# Summary of elastic constant C44, longitudinal speed of sound, elastic constant C11 and volume per atom for crystals that contain carbon

The table below lists the elastic constant C44, longitudinal speed of sound, elastic constant C11 and volume per atom of 12 crystals that contain carbon, calculated at the r2SCAN level with the unnamed code.

| crystal | structure | C44 (GPa) | longitudinal speed of sound (km/s) | C11 (GPa) | volume per atom (Å³) |
|---|---|---|---|---|---|
| TaVC2 | P4/mmm | 193.4 | 7.8 | 620 | 10.18 |
| TaNbC2 | P4/nmm | 183.6 | 7.5 | 604 | 11.18 |
| Nb2VCN2 | P-6m2 | 159.6 | 8.7 | 551 | 10.33 |
| HfC | rock salt | 189.2 | 6.3 | 516 | 12.49 |
| Ta3WC2 | P3m1 | 137.9 | 5.6 | 509 | 13.44 |
| HfTiC2 | P4/nmm | 181.9 | 7.4 | 498 | 11.40 |
| Si7SnC8 | F-43m | 223.9 | 10.7 | 377 | 10.99 |
| W2SiC | P4/mmm | 46.9 | 5.4 | 368 | 13.02 |
| Ti3AlC | Pm-3m | 94.7 | 8.5 | 337 | 14.47 |
| Nb4Al2CN | P-3m1 | 148.8 | 7.3 | 330 | 14.23 |
| HfTi3Al2C2 | P3m1 | 116.0 | 7.3 | 314 | 14.56 |
| Ti2AsC | R-3m | 119.9 | 7.2 | 269 | 13.40 |

HfTi3Al2C2 shows the largest volume per atom in the table, at 14.56 Å³, whilst TaVC2 shows the smallest, at 10.18 Å³. Broadly, volume per atom and elastic constant C11 move in opposite directions: where the volume per atom is larger, the elastic constant C11 is usually lower. Compare HfC with Si7SnC8: volume per atom 12.49 Å³ against 10.99 Å³, elastic constant C11 516 GPa against 377 GPa. Here the larger volume per atom comes with a higher elastic constant C11, contrary to the tendency. Averaged over the 3 crystals that contain aluminium, the volume per atom is 14.42 Å³. For the others the mean is 11.83 Å³. A similar volume per atom does not guarantee a similar elastic constant C11. Ta3WC2 (13.44 Å³) and Ti2AsC (13.40 Å³) have elastic constants C11 of 509 GPa and 269 GPa respectively.